For 8 crystals that contain zirconium I calculated the minimum optical phonon frequency, volume per atom and Poisson's ratio with PET-MAD-S 1.6+D3(BJ), using UPET, and the following table sets out the results.

| crystal | structure | min. optical phonon at Γ (cm⁻¹) | volume per atom (Å³) | Poisson's ratio |
|---|---|---|---|---|
| ZrHfI8 | P2 | 28.6 | 40.12 | 0.222 |
| ZrSn3Se8 | P-3m1 | 58.0 | 26.02 | 0.269 |
| ZrHf2Se4S2 | Cm | 52.8 | 24.35 | 0.237 |
| Zr4SeS7 | P3m1 | 20.0 | 23.05 | 0.234 |
| ZrSnS4 | P2/m | 61.4 | 23.00 | 0.246 |
| ZrPtSe2S2 | Pm | 41.2 | 22.17 | 0.253 |
| ZrHfTi2S8 | P3m1 | 20.2 | 20.81 | 0.232 |
| Zr3Si3N8 | R-3m | 146.2 | 10.79 | 0.345 |

Broadly, I see Poisson's ratio and minimum optical phonon frequency rising and falling together here, in the sense that a higher Poisson's ratio tends to come with a higher minimum optical phonon frequency. I would point to Zr4SeS7 and ZrHfI8 as a case that goes against this. Although Zr4SeS7 has the higher Poisson's ratio (0.234, compared with 0.222), its minimum optical phonon frequency (20.0 cm⁻¹) is lower than that of ZrHfI8 (28.6 cm⁻¹). If I average the Poisson's ratio over the 3 crystals that contain hafnium, I get 0.230. For the rest the mean is 0.269.

I should add that calculations of this kind cannot show whether every crystal here can be made. Some exist only on paper.